## Table of maximum atomic spin moment, band gap and density of states near the Fermi level for crystals that contain cadmium

For 6 crystals that contain cadmium, the table reports the maximum atomic spin moment, band gap and density of states near the Fermi level as calculated with WC in SIESTA 5.4.2. Before these calculations, a relaxation with PBE fixed the crystal structures.

| crystal | structure | max. spin moment of an atom (μB) | band gap (eV) | DOS within 0.2 eV of the Fermi level (states/eV per atom) |
|---|---|---|---|---|
| Zn2CdCuO4 | Amm2 | 0.0 | 0.000 | 0.5 |
| CdCuC2O6 | R-3 | 0.6 | 0.000 | 0.5 |
| Zn2CdNiO4 | Amm2 | 1.6 | 0.000 | 0.3 |
| SrCrCdBiSe6 | F-43m | 2.5 | 0.000 | 0.9 |
| Mn6GaCdC2 | P4/mmm | 2.9 | 0.000 | 0.9 |
| MnCdTeSe | P3m1 | 4.5 | 0.000 | 0.2 |

No clear pattern connects the maximum atomic spin moments in this table with the densities of states near the Fermi level. Of all entries, MnCdTeSe has the largest maximum atomic spin moment (4.5 μB) and Zn2CdCuO4 the smallest maximum atomic spin moment (0.0 μB).